## Computed density, Young's modulus, formation energy and bulk modulus for crystals of space group Pm

We collect here the density, Young's modulus, formation energy and bulk modulus of 8 crystals of space group Pm. PET-OMat-S calculations in UPET provide every value. Some of these crystals exist only on paper, and calculations of this kind do not show whether all of them can be made.

\begin{tabular}{lrrrr}
\hline
crystal & density (g/cm³) & Young's modulus (GPa) & formation energy (eV/atom) & bulk modulus (GPa) \\
\hline
Sc2AlGaN4 & 3.9 & 145 & -1.2971 & 148.7 \\
Al4SeS3 & 2.4 & 45 & -0.7798 & 31.1 \\
AlGa5N6 & 5.5 & 270 & -0.6692 & 170.5 \\
IrRu7Si6Ge2 & 9.0 & 257 & -0.4878 & 207.6 \\
TiNb5Cr2C4 & 7.1 & 255 & -0.3970 & 211.2 \\
Ni3PtGe4 & 9.5 & 126 & -0.3307 & 131.6 \\
Mn3Fe2Ni4Pt3 & 12.6 & 258 & -0.1496 & 135.9 \\
Cu3Au3Sn2 & 12.2 & 40 & -0.0394 & 90.0 \\
\hline
\end{tabular}

Of all entries, TiNb5Cr2C4 shows the highest bulk modulus (211.2 GPa), while Al4SeS3 shows the lowest (31.1 GPa). A higher bulk modulus usually goes with a higher Young's modulus, although the trend is not strict. Compare TiNb5Cr2C4 with AlGa5N6: the bulk modulus of TiNb5Cr2C4, 211.2 GPa, exceeds that of AlGa5N6, 170.5 GPa, yet the Young's modulus of TiNb5Cr2C4, 255 GPa, is lower than the 270 GPa of AlGa5N6.